Crystals that contain zirconium compared by maximum atomic spin moment and degree of spin polarisation near the Fermi level

Using VASP at the rSCAN level, we computed the maximum atomic spin moment and degree of spin polarisation near the Fermi level of 6 crystals that contain zirconium. The table collects these results. Before the calculations, all structures were relaxed with a different method, PBE. Unlike the other values, the mean atomic mass needs no calculation beyond the formula.

```
crystal      structure  max. spin moment of an atom (μB)  mean atomic mass (u)  degree of spin polarisation (%)
Ba2ZrVO6        P4/mmm                               1.0                 51.28                              100
Zr3CoPd2Ge3       Amm2                               1.3                 84.81                               39
Zr2TiAl        Heusler                               1.5                 64.32                               30
ZrHfCr3N5         Imm2                               2.9                 49.57                                5
ZrHf2Cr2N5      I4/mmm                               3.0                 62.22                               23
Zr2MnAl        Heusler                               3.8                 66.09                               18
```

In most cases, the crystal with the higher degree of spin polarisation near the Fermi level has the smaller maximum atomic spin moment. The tendency does not hold for ZrHf2Cr2N5 and ZrHfCr3N5. The degree of spin polarisation near the Fermi level of ZrHf2Cr2N5 is higher, 23 % against 5 %, but its maximum atomic spin moment, 3.0 μB, is larger than that of ZrHfCr3N5, 2.9 μB.